Densities of states near the Fermi level for a set of crystals that contain ruthenium

Using FLEUR at the revPBE level, we obtained the densities of states near the Fermi level of 8 crystals that contain ruthenium, as listed below. The crystal structures used here had previously been relaxed with PBEsol. The column of mean atomic masses follows from the composition alone and required no calculation.

| crystal | structure | mean atomic mass (u) | DOS within 0.2 eV of the Fermi level (states/eV per atom) |
|---|---|---|---|
| RhRu | R-3m | 102.0 | 0.99 |
| Al2NiRu | P4/mmm | 53.4 | 0.34 |
| Ru3Re | P6_3/mmc | 122.4 | 0.68 |
| PtRu3 | P-6m2 | 124.6 | 1.05 |
| PtRu5 | P-3m1 | 116.7 | 1.03 |
| NiPtRhRu | Pmmm | 114.4 | 1.73 |
| HfRu | CsCl type | 139.8 | 0.23 |
| NiPtIrRu | Pmmm | 136.8 | 1.60 |

Of all entries, NiPtRhRu has the highest density of states near the Fermi level (1.73 states/eV per atom) and HfRu the lowest (0.23 states/eV per atom). Within this set, the density of states near the Fermi level shows no evident dependence on the mean atomic mass. Separating the 4 crystals that contain platinum from the rest gives mean densities of states near the Fermi level of 1.35 states/eV per atom and 0.56 states/eV per atom, respectively.